## Table of calculated c-axis product of resistivity and mean free path and formation energy for crystals that contain magnesium

The table below lists the c-axis product of resistivity and mean free path and formation energy of 6 crystals that contain magnesium, calculated with PBE in VASP.

| crystal | c-axis product of resistivity and mean free path (×10⁻¹⁶ Ω m²) | formation energy (eV/atom) |
|---|---|---|
| Li5Mg (P-62m) | 10.39 | −0.0257 |
| MgAg (CsCl type) | 9.50 | −0.2540 |
| Li2Mg (I4/mmm) | 10.06 | −0.0460 |
| MgCd2Ag3 (P-3m1) | 10.37 | −0.1315 |
| Li2MgAg3 (P-3m1) | 9.99 | −0.2347 |
| Mg2CdAg3 (P-3m1) | 10.38 | −0.2001 |

A larger c-axis product of resistivity and mean free path mostly goes together with a higher formation energy in this table. Not every pair follows the trend, however. Mg2CdAg3 has a larger c-axis product of resistivity and mean free path than Li2Mg, with 10.38 ×10⁻¹⁶ Ω m² compared with 10.06 ×10⁻¹⁶ Ω m², but its formation energy of −0.2001 eV/atom is lower than the −0.0460 eV/atom of Li2Mg.